## Computed distance to the site's neighbours, change in volume per atom and maximum gap near the Fermi level of point defects in crystals that contain gallium

The following table gives the distance to the site's neighbours, change in volume per atom and maximum gap near the Fermi level of 21 point defects in crystals that contain gallium. The values are results of HSE06 calculations carried out in the unnamed code.

```
crystal     crystal structure                      defect  mean distance to neighbours (Å)  change in volume (%)  max. gap near the Fermi level (eV)
GaCd2AgTe4              I-42m  In-doped, cell of 32 atoms                            2.795                   1.3                                1.31
GaInO3               P6_3/mmc                    7.14% Al                            1.874                  -0.4                                3.35
NbGaO4                   C2/m   S-doped, cell of 36 atoms                            2.255                   3.3                                3.83
InGaZnO4                  R3m  Fe-doped, cell of 49 atoms                            1.958                   0.3                                2.77
TaGaO4                   P2/c                     12.5% S                            2.407                  11.0                                3.04
GaAgO2                   R-3m                    14.3% Hg                            2.225                   1.4                                1.10
GaCuTe2                 I-42d                      25% Ag                            2.749                   2.9                                1.23
GaInTe2                I4/mcm   I-doped, cell of 32 atoms                            2.785                   1.9                                0.29
GaAgTe2                 I-42d  Hg-doped, cell of 32 atoms                            2.805                   0.9                                1.09
GaP               zinc blende                     3.7% Bi                            2.594                   1.7                                2.03
GaN                  wurtzite                    6.25% Re                            2.040                   1.0                                2.45
GaSb              zinc blende                    6.25% Ag                            2.688                   0.3                                0.49
ZnGa2S4                 P-42m  Cd-doped, cell of 28 atoms                            2.510                   2.2                                3.04
SrGa2Te4                 Cccm  Ba-doped, cell of 28 atoms                            3.584                   1.7                                1.21
ZnGa2O4                spinel  Se-doped, cell of 28 atoms                            2.177                   3.0                                2.04
GaCdSbSe                  R3m   S-doped, cell of 52 atoms                            2.564                  -0.5                                0.79
Ga2Te3                 I4_1md  As-doped, cell of 30 atoms                            2.460                  -0.5                                0.81
GaAgSe2                 I-42d  Cl-doped, cell of 32 atoms                            2.800                   1.9                                1.25
AgGaS2                  I-42d                    6.25% In                            2.457                   0.8                                2.17
ZnGaNO                 Pca2_1   P-doped, cell of 32 atoms                            2.237                   4.0                                2.34
AlGa7N8                  P3m1                    3.57% Mg                            2.027                   0.4                                3.19
```

On the whole, the distance to the site's neighbours is smaller where the maximum gap near the Fermi level is larger. A departure from this is found for In-doped GaCd2AgTe4 and As-doped Ga2Te3. Although the maximum gap near the Fermi level of In-doped GaCd2AgTe4 is larger (1.31 eV versus 0.81 eV), its distance to the site's neighbours is larger (2.795 Å versus 2.460 Å). The same holds for Cd-doped ZnGa2S4 relative to GaAgO2 with 14.3% Hg. Its maximum gap near the Fermi level is larger (3.04 eV against 1.10 eV), while its distance to the site's neighbours is larger (2.510 Å against 2.225 Å). S-doped NbGaO4 shows the largest maximum gap near the Fermi level in the table (3.83 eV), I-doped GaInTe2 the smallest (0.29 eV).